# Formation energy, band gap and volume per atom for a set of crystals that contain chlorine

For 15 crystals that contain chlorine, the formation energy, band gap and volume per atom were calculated with PBEsol using VASP, and the results are collected in the table below. The mean atomic mass requires no calculation. It is obtained from the formula of each crystal.

| crystal | mean atomic mass (u) | formation energy (eV/atom) | band gap (eV) | volume per atom (Å³) |
|---|---|---|---|---|
| Na2TiCl6 (Fm-3m) | 34.06 | -1.657 | 1.924 | 23.69 |
| Cu2NCl (P-6m2) | 44.14 | 0.475 | 0.000 | 15.44 |
| K3AgCl4 (Pm-3m) | 45.87 | -1.526 | 1.754 | 27.30 |
| Cs2KLiCl4 (P4mm) | 56.71 | -1.919 | 3.872 | 34.54 |
| Cs4GaPCl12 (R-3m) | 58.76 | -1.436 | 0.722 | 29.65 |
| CsKCl2 (Cmcm) | 60.73 | -1.952 | 4.566 | 34.62 |
| MgCdAsCl (P-6m2) | 61.77 | -0.657 | 0.000 | 25.01 |
| Cu4Br3Cl (P-43m) | 66.17 | -0.355 | 0.471 | 20.98 |
| BaCl2 (Pnma) | 69.41 | -2.634 | 4.883 | 28.21 |
| Cs2GeSnBrCl5 (Pmmm) | 71.43 | -1.412 | 0.231 | 31.64 |
| Cs2AuAsCl6 (Fm-3m) | 75.04 | -1.160 | 0.000 | 27.13 |
| Tl2SnCl6 (Fm-3m) | 82.24 | -1.050 | 2.287 | 26.67 |
| Ag3Br2Cl (P-6m2) | 86.48 | -0.366 | 0.503 | 22.34 |
| Ag2AuCl3 (P-3m1) | 86.51 | -0.196 | 0.000 | 20.17 |
| Au3BrCl2 (I4/mmm) | 123.62 | 0.183 | 0.000 | 21.41 |

Among these crystals, the formation energy is highest for Cu2NCl (0.475 eV/atom) and lowest for BaCl2 (-2.634 eV/atom). A tendency can be observed for the volume per atom to be smaller in crystals whose formation energy is higher, though not without exceptions. Compared with Na2TiCl6, Cs2GeSnBrCl5 has the higher formation energy (-1.412 eV/atom against -1.657 eV/atom) and nevertheless the larger volume per atom (31.64 Å³ against 23.69 Å³), contrary to the tendency. Averaged over the 3 crystals that contain potassium, the formation energy is -1.799 eV/atom. For the others, the mean is -0.855 eV/atom. It is generally the case that PBEsol yields band gaps smaller than those obtained by measurement. It should be borne in mind that these calculations cannot show whether every crystal considered here can be made. Some are known only as hypothetical structures.